**Comparing band gaps across crystals of space group Imm2**

This table lists the band gaps of 10 crystals of space group Imm2. The values were calculated with r2SCAN in VASP 6.6.1. A relaxation with PBE was done first. The calculations here use the resulting structures. The mean atomic mass column was not calculated. It comes from the formula of each crystal. These results do not prove that the crystals can be made. Some of the crystals exist only on paper.

| crystal | mean atomic mass (u) | band gap (eV) |
|---|---|---|
| AlGa4N5 | 38 | 2.35 |
| Hf2TiCN2 | 74 | 0.00 |
| Sr2RuS2O2 | 53 | 0.00 |
| ScAlBi2O6 | 59 | 2.00 |
| AlGaInP3 | 51 | 1.78 |
| Ta3AsP2 | 113 | 0.00 |
| AlGa2N3 | 35 | 2.74 |
| LaScAl2O6 | 33 | 4.19 |
| ZrHfW2Mo2 | 138 | 0.00 |
| Si4Ge3Pb3 | 95 | 0.00 |

The columns for mean atomic mass and band gap show a trend. The band gap mostly decreases as the mean atomic mass increases. The trend does not hold for ScAlBi2O6 and Sr2RuS2O2. ScAlBi2O6 has a mean atomic mass of 59 u, while Sr2RuS2O2 has 53 u. However, ScAlBi2O6 has a band gap of 2.00 eV, which is larger than the 0.00 eV of Sr2RuS2O2. The 5 crystals that contain aluminium have a mean band gap of 2.61 eV. The other crystals have a mean band gap of 0.00 eV.